Degree of spin polarisation near the Fermi level, density of states near the Fermi level and net spin moment per atom of crystals of three elements

For 6 crystals of three elements, the table reports the degree of spin polarisation near the Fermi level, density of states near the Fermi level and net spin moment per atom. These are calculated values: FLEUR was used with PW91 throughout. Before these calculations, all structures were relaxed with a different method, PBEsol. The mean atomic mass needs no calculation. It is given by the formula of each crystal.

| crystal | structure | degree of spin polarisation (%) | DOS within 0.2 eV of the Fermi level (states/eV per atom) | net moment per atom (μB) | mean atomic mass (u) |
|---|---|---|---|---|---|
| MgMnBi | half-Heusler | 78.5 | 0.9 | 1.23 | 96.07 |
| Co3Ni3Cu2 | P-4m2 | 73.8 | 1.3 | 0.82 | 60.00 |
| Mn3GaC | Pm-3m | 39.6 | 0.7 | 0.77 | 49.31 |
| HfVN2 | P4/mmm | 46.2 | 0.7 | 0.35 | 64.36 |
| Al2Co3Au3 | Fmmm | 71.1 | 0.8 | 0.31 | 102.71 |
| FeNi3B4 | Cm | 22.1 | 0.4 | 0.06 | 34.40 |

Of all crystals in the table, MgMnBi has the largest net spin moment per atom (1.23 μB) and FeNi3B4 the smallest (0.06 μB). Looking at the net spin moment per atom and the degree of spin polarisation near the Fermi level side by side, the two tend to rise together. Not every pair follows the trend. Mn3GaC, whose net spin moment per atom is larger than that of Al2Co3Au3 (0.77 μB versus 0.31 μB), has a degree of spin polarisation near the Fermi level of 39.6 %, which is lower than the 71.1 % found for Al2Co3Au3.